### Crystals that contain aluminium: transverse speed of sound, Poisson's ratio and shear modulus

For 10 crystals that contain aluminium we calculated the transverse speed of sound, Poisson's ratio and shear modulus with PET-OMat-S, using UPET, and the results are collected in the following table.

| crystal | structure | transverse speed of sound (km/s) | Poisson's ratio | shear modulus (GPa) |
|---|---|---|---|---|
| AlNiCu | Imm2 | 2.53 | 0.3659 | 44 |
| YAlGaN3 | Cc | 3.79 | 0.3046 | 69 |
| Al4In4Sb5As3 | Pmm2 | 2.30 | 0.2737 | 25 |
| AlIn5P6 | Pmm2 | 2.79 | 0.2715 | 33 |
| AlIn5As4P2 | Pmm2 | 2.45 | 0.2709 | 29 |
| AlIn5As6 | Pmm2 | 2.32 | 0.2703 | 27 |
| AlGaInSb3 | Cm | 2.16 | 0.2687 | 23 |
| Al4AsP3 | Cm | 4.09 | 0.2599 | 45 |
| Al4GaAs5 | R3m | 3.20 | 0.2459 | 40 |
| TaAlFe2 | Heusler | 3.69 | 0.2368 | 141 |

- The transverse speed of sound and the shear modulus mostly rise together here.
- Not every pair fits. Al4AsP3 has a transverse speed of sound of 4.09 km/s and TaAlFe2 one of 3.69 km/s, so the transverse speed of sound of Al4AsP3 is higher, but the shear modulus of Al4AsP3 is lower: 45 GPa, compared with 141 GPa for TaAlFe2.
- Of the crystals in the table, TaAlFe2 has the highest shear modulus, at 141 GPa, and AlGaInSb3 has the lowest shear modulus, at 23 GPa.
- Among the crystals that contain indium, 5 in all, the mean shear modulus is 27 GPa, while the remaining crystals average 68 GPa.